The following table gives the calculated Poisson's ratio, mean nearest-neighbour distance, Young's modulus and density for each of 13 crystals that contain tin. All values were obtained with PET-MAD-S 1.6 in UPET.

```
crystal       structure  Poisson's ratio  mean nearest-neighbour distance (Å)  Young's modulus (GPa)  density (g/cm³)
AuSn               R-3m             0.42                               2.8604                     32             11.3
AgSn2As2           R-3m             0.40                               2.7500                     30              6.9
LiCdPtSn          F-43m             0.35                               2.8217                     88             10.4
Cu3AuSn4          P-3m1             0.35                               2.6191                     77              9.1
CdSnN2              R3m             0.34                               2.0835                    111              6.8
CsRbSnI6          F-43m             0.32                               3.1581                     11              4.6
Pd2SiSn          Pmn2_1             0.32                               2.5388                    123              8.7
SiGeSn2             R3m             0.30                               2.5957                     60              5.0
Sn5PbTe6           C2/m             0.27                               3.1904                     52              6.6
Si4Ge5Sn2C           Cm             0.26                               2.3105                    110              4.7
Ge2Sn4Te3Se3       P2/m             0.25                               3.0187                     67              6.1
SiSnC2             P3m1             0.22                               1.9819                    291              5.4
SiSnC2            I-42d             0.20                               1.9760                    317              5.5
```

The Poisson's ratio is highest for AuSn, which reaches 0.42, and lowest for SiSnC2 (I-42d), which has 0.20. A higher density is generally accompanied by a higher Poisson's ratio in this table. One exception is Ge2Sn4Te3Se3. Its density of 6.1 g/cm³ exceeds the 4.6 g/cm³ of CsRbSnI6, while its Poisson's ratio, at 0.25, is lower than that of CsRbSnI6, at 0.32. SiSnC2 (I-42d) and Si4Ge5Sn2C provide another counterexample. With 5.5 g/cm³ against 4.7 g/cm³, SiSnC2 (I-42d) has the higher density of the two, but its Poisson's ratio, 0.20, is lower than the value of 0.26 for Si4Ge5Sn2C.